## Crystals of three elements compared by maximum zone-centre phonon frequency without LO shift, minimum optical phonon frequency and mean nearest-neighbour distance

The table lists the maximum zone-centre phonon frequency without LO shift, minimum optical phonon frequency and mean nearest-neighbour distance of 9 crystals of three elements, calculated with rVV10 in VASP 6.6.1.

\begin{tabular}{lrrrr}
\hline
crystal & structure & max. phonon at Γ, no LO shift (cm⁻¹) & min. optical phonon at Γ (cm⁻¹) & mean nearest-neighbour distance (Å) \\
\hline
Al4Ni3Rh & P4/mmm & 380.73 & 123.6 & 2.521 \\
Zn2Al2Se5 & P-3m1 & 439.63 & -84.8 & 2.486 \\
YAlN2 & P4/mmm & 587.00 & -315.5 & 2.308 \\
HfTeS & P3m1 & 269.47 & 82.4 & 2.687 \\
ZnH6C2 & P2\_1/c & 3027.24 & 28.7 & 1.194 \\
Ge2Sb2Te5 & P-3m1 & 158.18 & -56.9 & 3.049 \\
SnPbO2 & P4mm & 412.08 & 96.0 & 2.284 \\
CuSnO2 & P4mm & 514.53 & 146.3 & 2.056 \\
HfSeS & P3m1 & 290.97 & 98.5 & 2.614 \\
\hline
\end{tabular}

Ge2Sb2Te5 has the largest mean nearest-neighbour distance in the table (3.049 Å), and ZnH6C2 has the smallest (1.194 Å). As a rule, a larger mean nearest-neighbour distance goes with a lower maximum zone-centre phonon frequency without LO shift in this table. Zn2Al2Se5 runs against this: its mean nearest-neighbour distance is larger than that of SnPbO2 (2.486 Å against 2.284 Å), but its maximum zone-centre phonon frequency without LO shift is higher (439.63 cm⁻¹ against 412.08 cm⁻¹). Where the table shows a negative phonon frequency, the mode is imaginary and the structure is not stable in this form.